This table holds calculated mean nearest-neighbour distance and elastic constant C13 for 7 crystals that contain gallium. The method is r2SCAN+rVV10, and the program is the unnamed code.

```json
[
  {"crystal": "Ga3InSe3S", "structure": "P3m1", "mean nearest-neighbour distance (Å)": 2.469, "C13 (GPa)": 11},
  {"crystal": "AlGa2In2P5", "structure": "I-4m2", "mean nearest-neighbour distance (Å)": 2.420, "C13 (GPa)": 62},
  {"crystal": "GaInS2", "structure": "P6_3mc", "mean nearest-neighbour distance (Å)": 2.429, "C13 (GPa)": 11},
  {"crystal": "GaN", "structure": "P-6m2", "mean nearest-neighbour distance (Å)": 1.845, "C13 (GPa)": 25},
  {"crystal": "GaInP2", "structure": "P3m1", "mean nearest-neighbour distance (Å)": 2.406, "C13 (GPa)": 39},
  {"crystal": "GaAlSb2", "structure": "P-4m2", "mean nearest-neighbour distance (Å)": 2.653, "C13 (GPa)": 41},
  {"crystal": "GaInSe2", "structure": "P6_3mc", "mean nearest-neighbour distance (Å)": 2.555, "C13 (GPa)": 10}
]
```

The elastic constant C13 ranges from 10 GPa for GaInSe2 up to 62 GPa for AlGa2In2P5. In this table the mean nearest-neighbour distance and the elastic constant C13 show no clear relation. The mean nearest-neighbour distance of AlGa2In2P5 is 2.420 Å, that of GaInP2 2.406 Å, close to each other. Yet the elastic constant C13 is 62 GPa for AlGa2In2P5 and 39 GPa for GaInP2.